### Summary of maximum zone-centre phonon frequency without LO shift, formation energy, band gap and minimum optical phonon frequency in crystals that contain magnesium

For 9 crystals that contain magnesium, we calculated the maximum zone-centre phonon frequency without LO shift, formation energy, band gap and minimum optical phonon frequency with PBE, using GPAW 26.7.0, and collect the results here.

```
crystal	structure	max. phonon at Γ, no LO shift (cm⁻¹)	formation energy (eV/atom)	band gap (eV)	min. optical phonon at Γ (cm⁻¹)
MgPb3	Cu3Au type	108.5	-0.016	0.00	35.97
MgCd2Ag	Heusler	191.2	-0.078	0.00	92.00
Mg2AuGe	F-43m	238.7	-0.119	0.00	52.27
MgNiBi	half-Heusler	217.3	-0.219	0.00	147.55
Li2MgHg	Heusler	325.0	-0.265	0.00	118.58
LiMgAuPd	F-43m	348.2	-0.530	0.00	123.22
MgHgSe2	R3m	260.1	-0.739	0.30	34.49
Mg2PCl	R3m	392.3	-0.879	0.29	68.80
Mg2TaAlO6	P4/mmm	821.8	-2.455	1.73	-194.08
```

The highest formation energy in the table belongs to MgPb3 (-0.016 eV/atom), the lowest to Mg2TaAlO6 (-2.455 eV/atom). On the whole, entries whose maximum zone-centre phonon frequency without LO shift is higher show a lower formation energy. Despite a maximum zone-centre phonon frequency without LO shift of 238.7 cm⁻¹, higher than the 217.3 cm⁻¹ of MgNiBi, Mg2AuGe has a formation energy of -0.119 eV/atom, which is higher than the -0.219 eV/atom of MgNiBi. In the phonon frequencies listed here, a negative value marks an imaginary mode. Such a mode means the structure is not stable as given.